For 16 crystals that contain germanium, we calculated the minimum direct gaps. The calculations used PBE and were carried out in VASP. These calculations start from structures relaxed with r2SCAN. No calculation was needed for the mean atomic mass. The chemical formula fixes it.

| crystal | structure | mean atomic mass (u) | minimum direct gap (eV) |
|---|---|---|---|
| GeO2 | Pbcn | 35 | 2.05 |
| SiGeO4 | P2_1/c | 27 | 2.40 |
| SiGe | P3m1 | 50 | 0.70 |
| Si3Ge2Sn | P3m1 | 58 | 0.22 |
| SiGe5 | I-4m2 | 65 | 0.51 |
| Li4Cd2GeSnS8 | Pm | 44 | 2.18 |
| Ge3SnTe4 | C2/m | 106 | 0.33 |
| Si3GeSeN4O | P1 | 31 | 3.77 |
| SiGeO4 | P321 | 27 | 3.99 |
| Si3GeO8 | P312 | 24 | 4.79 |
| Si7Ge | R3m | 34 | 1.31 |
| SiGe2 | C2/m | 58 | 1.07 |
| Si2Ge3Sn | I-4m2 | 65 | 0.20 |
| Si3Ge5 | Pm | 56 | 0.37 |
| Zr3GeO8 | Pmmm | 40 | 1.18 |
| Hf3GeO8 | P312 | 61 | 4.56 |

Crystals with a larger minimum direct gap tend to have a lower mean atomic mass. Compare Hf3GeO8 with Si7Ge. The minimum direct gap is 4.56 eV for Hf3GeO8 and 1.31 eV for Si7Ge. The mean atomic mass is 61 u for Hf3GeO8 and 34 u for Si7Ge. So Hf3GeO8 has the larger minimum direct gap but the higher mean atomic mass. One more pair runs against the pattern, SiGe5 and Si3Ge2Sn. Of the two, SiGe5 has the larger minimum direct gap, 0.51 eV against 0.22 eV. Its mean atomic mass is still higher, at 65 u compared with 58 u for Si3Ge2Sn. On average, the minimum direct gap is 3.25 eV for the 7 crystals that contain oxygen. For the rest, it is 0.77 eV.